### Density of states near the Fermi level and maximum atomic spin moment for a set of zinc-doped crystals

The table covers 7 zinc-doped crystals. Each row gives density of states near the Fermi level and maximum atomic spin moment as calculated with r2SCAN, using the unnamed plane-wave code. Before these calculations, PBEsol serves to relax the crystal structures.

| crystal | crystal structure | defect | DOS within 0.4 eV of the Fermi level (states/eV per atom) | max. spin moment of an atom (μB) |
|---|---|---|---|---|
| Ni7Au | Fm-3m | Zn-doped, cell of 32 atoms | 1.129 | 0.88 |
| Ni7Cu | Fm-3m | Zn-doped, cell of 32 atoms | 1.062 | 0.87 |
| BaFe2As2 | I4/mmm | Zn-doped, cell of 25 atoms | 0.701 | 2.48 |
| Fe | bcc | Zn-doped, cell of 32 atoms | 0.671 | 2.69 |
| Fe2Ni | Immm | Zn-doped, cell of 27 atoms | 0.657 | 2.89 |
| Li4FeCuCl8 | C2/m | Zn-doped, cell of 28 atoms | 0.116 | 3.55 |
| Ni | fcc | Zn-doped, cell of 27 atoms | 1.149 | 0.77 |

Zn-doped Ni has the highest density of states near the Fermi level in the table, 1.149 states/eV per atom, and Zn-doped Li4FeCuCl8 the lowest, 0.116 states/eV per atom. I see a tendency for the density of states near the Fermi level to be lower in crystals whose maximum atomic spin moment is larger. Against this tendency, Zn-doped Ni7Au has a larger maximum atomic spin moment than Zn-doped Ni7Cu (0.88 μB against 0.87 μB) and yet a higher density of states near the Fermi level (1.129 states/eV per atom against 1.062 states/eV per atom). Of the crystals in the table, 4 contain iron. Their mean density of states near the Fermi level is 0.536 states/eV per atom, against 1.113 states/eV per atom for the others.